This table holds calculated mean nearest-neighbour distance and formation energy for 14 crystals of space group Pm. The calculations were done in CP2K 2026.2 at the LDA level. The mean atomic mass in the table is not a result of the calculations. It follows directly from the formula.

```
crystal	mean nearest-neighbour distance (Å)	formation energy (eV/atom)	mean atomic mass (u)
SiGe5P8	2.2863	0.2139	46
SiGe2Sn	2.4265	0.0731	73
SbAs3	2.5674	0.0300	87
In2NiCu4Ag	2.5690	-0.0062	81
Sb2As2Te3Se3	2.6625	-0.0570	101
GaIn3Sb2AsP	2.5389	-0.1495	95
AlGa2InSb3P	2.5196	-0.1530	85
ZnSnTeSe	2.5400	-0.2659	98
Fe2TeSe3	2.3565	-0.3326	79
GaB2AsN4	1.6706	-0.3919	28
AlGaIn2Te2Se2	2.5560	-0.4149	92
Zn4Te3Se	2.5171	-0.4678	90
AlGaIn2N4	1.9531	-0.6514	48
Fe3NiP4	2.1785	-0.6966	44
```

If one sorts the crystals by mean atomic mass, the mean nearest-neighbour distance mostly increases along with it: a higher mean atomic mass tends to come with a larger mean nearest-neighbour distance. One exception is GaIn3Sb2AsP. Its mean atomic mass is higher than that of In2NiCu4Ag (95 u against 81 u), and still its mean nearest-neighbour distance, at 2.5389 Å, is smaller than that of In2NiCu4Ag, at 2.5690 Å. Another such case is ZnSnTeSe compared with SbAs3. The mean atomic mass of ZnSnTeSe, 98 u, is higher than the 87 u found for SbAs3, yet the mean nearest-neighbour distance of ZnSnTeSe (2.5400 Å) is smaller than that of SbAs3 (2.5674 Å). Of the crystals in the table, Sb2As2Te3Se3 has the largest mean nearest-neighbour distance (2.6625 Å) and GaB2AsN4 the smallest (1.6706 Å).